### Crystals that contain arsenic: density, formation energy and maximum zone-centre phonon frequency without LO shift

The table lists the density, formation energy and maximum zone-centre phonon frequency without LO shift of 6 crystals that contain arsenic, calculated with PBEsol in the unnamed plane-wave code.

```
crystal           density (g/cm³)  formation energy (eV/atom)  max. phonon at Γ, no LO shift (cm⁻¹)
Lu2BiAs (P4/nmm)             9.20                       -0.67                                   222
Ga2SbAs (Pmn2_1)             5.47                       -0.20                                   254
AlInSbAs (P3m1)              4.92                       -0.17                                   335
Ga3InBAs5 (R3m)              5.39                       -0.07                                   611
InFeAsN (P3m1)               6.95                        0.06                                   642
BBiAsP (R3m)                 6.48                        0.32                                   581
```

Of all entries, BBiAsP has the highest formation energy, at 0.32 eV/atom, and Lu2BiAs the lowest formation energy, at -0.67 eV/atom. Crystals with a higher formation energy mostly have a higher maximum zone-centre phonon frequency without LO shift as well. The tendency does not hold for BBiAsP and Ga3InBAs5. Although BBiAsP has a higher formation energy (0.32 eV/atom against -0.07 eV/atom), its maximum zone-centre phonon frequency without LO shift is lower than that of Ga3InBAs5 (581 cm⁻¹ against 611 cm⁻¹).